Computed values of the density, volume per atom and Fermi velocity are given for 12 crystals of two elements. We used PBE within GPAW 26.7.0. The mean atomic mass follows from the composition. It is not an output of the calculations.

| crystal | density (g/cm³) | volume per atom (Å³) | mean Fermi velocity (×10⁵ m/s) | mean atomic mass (u) |
|---|---|---|---|---|
| CrAl3 (Cu3Au type) | 3.717 | 14.85 | 5.77 | 33 |
| TiAs (rock salt) | 5.834 | 17.47 | 4.35 | 61 |
| NiSe (wurtzite) | 6.021 | 18.98 | 3.30 | 69 |
| Nb2C (P-3m1) | 7.767 | 14.10 | 2.87 | 66 |
| MnCo (CsCl type) | 8.105 | 11.67 | 2.98 | 57 |
| NiSb (rock salt) | 8.254 | 18.15 | 8.52 | 90 |
| CeO (rock salt) | 8.309 | 15.60 | 1.73 | 78 |
| AgSn (CsCl type) | 8.317 | 22.62 | 11.64 | 113 |
| BiTe (R-3m) | 8.330 | 33.55 | 11.20 | 168 |
| PdGe (NiAs type) | 8.612 | 17.26 | 8.27 | 90 |
| CoRu (Cmmm) | 10.259 | 12.95 | 3.40 | 80 |
| InAu (Cmmm) | 11.935 | 21.69 | 9.16 | 156 |

A larger volume per atom usually goes with a higher Fermi velocity in this set. The trend does not hold for NiSe and CrAl3. NiSe has a volume per atom of 18.98 Å³, which is larger than the 14.85 Å³ of CrAl3. Its Fermi velocity of 3.30 ×10⁵ m/s is still lower than the 5.77 ×10⁵ m/s of CrAl3. AgSn has the highest Fermi velocity in the table, at 11.64 ×10⁵ m/s. CeO has the lowest, at 1.73 ×10⁵ m/s.